Below are the density and volume per atom of 7 crystals of space group R-3m that contain bismuth. They were calculated with LDA. The program was VASP 6.6.1. The mean atomic mass is fixed by the composition. It was not calculated.

```
crystal   mean atomic mass (u)  density (g/cm³)  volume per atom (Å³)
BiCl                    122.22              7.7                 26.41
Bi2Te3                  160.15              8.1                 32.74
Bi4Se3                  153.26              8.8                 28.80
Bi2TeSe2                140.70              8.1                 28.91
Bi                      208.98             10.2                 33.87
BiTe                    168.29              8.9                 31.42
Bi2Se3                  130.97              8.0                 27.21
```

No crystal in the table has a volume per atom above that of Bi, which is 33.87 Å³. None has a volume per atom below that of BiCl, which is 26.41 Å³. The table shows a tendency. The volume per atom mostly grows with the mean atomic mass. Bi4Se3 and Bi2TeSe2 form an exception. Bi4Se3 has the higher mean atomic mass of the two, with 153.26 u against 140.70 u. Its volume per atom, however, is smaller, with 28.80 Å³ against 28.91 Å³. 3 crystals in the table contain selenium. Their mean volume per atom is 28.31 Å³. The mean for the other crystals is 31.11 Å³.